For 11 crystals that contain platinum, the table gives the density of states near the Fermi level and net spin moment per atom as calculated in FLEUR MaX-R8.1 at the PBEsol level. Unlike the other columns, the mean atomic mass is fixed by the formula alone.

| crystal | DOS within 0.2 eV of the Fermi level (states/eV per atom) | net moment per atom (μB) | mean atomic mass (u) |
|---|---|---|---|
| ErPt2Si2 (I4/mmm) | 3.6 | 0.5 | 122.72 |
| MnNi6Pt (P4/mmm) | 1.6 | 0.8 | 75.27 |
| Ni2Pt (Immm) | 1.5 | 0.6 | 104.16 |
| CoPt2Rh (C2/m) | 1.4 | 0.7 | 138.00 |
| CrPt3 (Cu3Au type) | 1.2 | 0.7 | 159.31 |
| CoNiPt (P3m1) | 1.2 | 0.9 | 104.24 |
| FeCo6Pt (P4/mmm) | 1.2 | 1.6 | 75.57 |
| FeNi2Pt (R-3m) | 1.0 | 1.1 | 92.08 |
| Fe2Ni2AuPt3 (Pmm2) | 0.9 | 1.1 | 126.41 |
| Hf2FePt3 (R-3m) | 0.9 | 0.3 | 166.34 |
| Fe2CoNi4Pt (Pmm2) | 0.7 | 1.3 | 75.06 |

Crystals with a larger net spin moment per atom mostly have a lower mean atomic mass. Fe2Ni2AuPt3 and Ni2Pt run counter to this tendency. The net spin moment per atom of Fe2Ni2AuPt3 (1.1 μB) exceeds that of Ni2Pt (0.6 μB), whereas the mean atomic mass of Fe2Ni2AuPt3 (126.41 u) is higher than that of Ni2Pt (104.16 u). Averaged over the 4 crystals that contain cobalt, the net spin moment per atom is 1.1 μB. For the rest it is 0.7 μB.